# Calculated Young's modulus and formation energy across crystals of space group Pnma

Here are 7 crystals of space group Pnma with their Young's modulus and formation energy. None of these numbers were measured. They come from SevenNet-l3i5 calculations run in SevenNet.

| crystal | Young's modulus (GPa) | formation energy (eV/atom) |
|---|---|---|
| CoAs | 134.6 | −0.3287 |
| CoReP | 187.1 | −0.4198 |
| HfTaSi | 156.3 | −0.6732 |
| PtSi | 87.5 | −0.6788 |
| TiPtSi | 159.2 | −1.0189 |
| HfPtSi | 152.3 | −1.1147 |
| ZrPtSi | 159.3 | −1.1661 |

CoReP has the highest Young's modulus in the table, at 187.1 GPa. PtSi has the lowest, at 87.5 GPa. In this set, the Young's modulus does not track the formation energy. The two seem unrelated.

Similar formation energy does not mean similar Young's modulus. HfTaSi and PtSi show this, with a formation energy of −0.6732 eV/atom and −0.6788 eV/atom but a Young's modulus of 156.3 GPa and 87.5 GPa. The Young's modulus moves up and down in the series TiPtSi 159.2 GPa, ZrPtSi 159.3 GPa, HfPtSi 152.3 GPa, even though each step only replaces one element with the next one down the same group.